# Calculated formation energies for crystals of space group R3m

Listed here are 21 crystals of space group R3m together with their formation energies. The values come from PBE calculations run in Quantum ESPRESSO. The mean atomic mass in the table follows from the chemical formula alone.

<table>
<tr><th>crystal</th><th>mean atomic mass (u)</th><th>formation energy (eV/atom)</th></tr>
<tr><td>Si3C2</td><td>22</td><td>0.45</td></tr>
<tr><td>Ca2ClF3</td><td>29</td><td>-3.56</td></tr>
<tr><td>YSc3AlN5</td><td>32</td><td>-1.65</td></tr>
<tr><td>Si3GeC</td><td>34</td><td>0.37</td></tr>
<tr><td>V3RuO6</td><td>35</td><td>-1.67</td></tr>
<tr><td>Si5Ge2C</td><td>37</td><td>0.26</td></tr>
<tr><td>NbAlSiC</td><td>40</td><td>-0.21</td></tr>
<tr><td>HfTi2Cr2N5</td><td>45</td><td>-1.20</td></tr>
<tr><td>MgHfZn3O6</td><td>45</td><td>-2.14</td></tr>
<tr><td>NaLiICl</td><td>48</td><td>-1.54</td></tr>
<tr><td>GaB3Sb2P2</td><td>51</td><td>0.09</td></tr>
<tr><td>Al5Ga3B2As10</td><td>56</td><td>-0.10</td></tr>
<tr><td>Zn5Se2S3</td><td>58</td><td>-0.76</td></tr>
<tr><td>CdSnN2</td><td>65</td><td>0.40</td></tr>
<tr><td>Zr3Ta2Nb2N7</td><td>66</td><td>-1.29</td></tr>
<tr><td>Mn2TeS</td><td>67</td><td>-0.25</td></tr>
<tr><td>Al2Ga3SbAs4</td><td>68</td><td>-0.35</td></tr>
<tr><td>Ga4CdAs4Se</td><td>77</td><td>-0.38</td></tr>
<tr><td>Al6InSb7</td><td>81</td><td>-0.15</td></tr>
<tr><td>In2SbP</td><td>96</td><td>-0.12</td></tr>
<tr><td>PbSb2P2I2</td><td>109</td><td>0.09</td></tr>
</table>

The highest formation energy in the table belongs to Si3C2, at 0.45 eV/atom, and the lowest to Ca2ClF3, at -3.56 eV/atom. Across these entries, the formation energy and the mean atomic mass vary without an evident pattern between them. The 4 crystals that contain silicon have a mean formation energy of 0.22 eV/atom, while the others have a mean of -0.86 eV/atom.